## Volume per atom, Debye temperature and density of states near the Fermi level of crystals of the Cu3Au type from calculation

For 15 crystals of the Cu3Au type, the volume per atom, Debye temperature and density of states near the Fermi level given below were calculated with r2SCAN using VASP.

| crystal | volume per atom (Å³) | elastic Debye temperature (K) | DOS within 0.2 eV of the Fermi level (states/eV per atom) |
|---|---|---|---|
| NbCo3 | 11.793 | 567.5 | 0.765 |
| FeNi3 | 10.840 | 513.8 | 0.598 |
| PtRu3 | 13.966 | 506.8 | 0.972 |
| Ni3Ru | 11.278 | 470.2 | 1.691 |
| NbIr3 | 14.878 | 458.4 | 0.345 |
| Co3Au | 12.672 | 379.7 | 0.717 |
| Zr3Ga | 20.488 | 347.3 | 0.711 |
| Mg3P | 18.625 | 344.0 | 0.374 |
| Pd3Ir | 14.710 | 342.8 | 1.278 |
| Mn3Sn | 16.679 | 315.5 | 1.086 |
| LaGe3 | 21.875 | 291.7 | 0.563 |
| LaPd3 | 18.560 | 274.8 | 0.230 |
| InPd3 | 16.061 | 261.4 | 0.756 |
| TaHg3 | 19.951 | 199.7 | 0.326 |
| BaIn3 | 31.161 | 194.4 | 0.587 |

NbCo3 has the highest Debye temperature in the table, 567.5 K, and BaIn3 the lowest, 194.4 K. Comparing any two crystals, the one with the higher Debye temperature usually has the smaller volume per atom. For Zr3Ga and InPd3, the Debye temperature is 347.3 K and 261.4 K, and the volume per atom is 20.488 Å³ and 16.061 Å³. Here the crystal with the higher Debye temperature has the larger volume per atom, against the tendency.